In this experiment 16 films that contain calcium were calculated with PBE in VASP, and their electron affinity, minimum direct gap and ionisation energy are set out below. Before these calculations, all structures were relaxed with PBEsol.

```
crystal,crystal structure,film,electron affinity (eV),minimum direct gap (eV),ionisation energy (eV)
CaHF(110),half-Heusler,11.5 Å,1.0,4.23,4.9
SrCaF4(110),–,"8 Å, Ca at the surface",1.2,5.62,6.9
SrCaO4(100),I422,9.7 Å,1.4,2.45,3.7
CaF2(010),Pnma,5.3 Å,1.6,6.87,8.4
CaCl2(110),fluorite,11.7 Å,1.7,4.56,6.2
Ca2NCl(11-20),R-3m,10.9 Å,1.7,1.33,3.0
Ca2IN(11-20),R-3m,3.8 Å,2.0,1.37,3.3
CaC2(010),C2/c,4.1 Å,2.5,3.45,5.8
CaScTlN2(11-20),R3m,5.1 Å,2.5,1.15,3.7
CaCdF4(11-20),R-3m,7.6 Å,2.9,4.26,7.0
Ca2ZrGeB2P2(100),–,"8 Å, Zr at the surface",3.0,0.29,3.2
Ba3Ca2S5(110),–,"11 Å, Ca at the surface",3.1,1.42,4.5
SrCaAl4Si4(11-20),–,"8 Å, Sr at the surface",3.2,0.59,3.4
CaAl2Si2(11-20),–,"8 Å, Ca at the surface",3.5,0.82,3.9
Ca3In2As4(001),Pnnm,8.7 Å,3.6,0.44,4.0
CaHgF4(010),Cmmm,11.1 Å,5.1,1.90,7.0
```

Sorting the table by ionisation energy shows the minimum direct gap increasing for the most part. The tendency fails for Ca3In2As4(001) relative to Ca2IN(11-20): the ionisation energy is higher for Ca3In2As4(001) (4.0 eV, as against 3.3 eV), whereas the minimum direct gap is smaller (0.44 eV, as against 1.37 eV).

The largest minimum direct gap belongs to CaF2(010) (6.87 eV) and the smallest to Ca2ZrGeB2P2(100) (0.29 eV). The 5 crystals that contain fluorine have a mean minimum direct gap of 4.58 eV, the remainder one of 1.62 eV.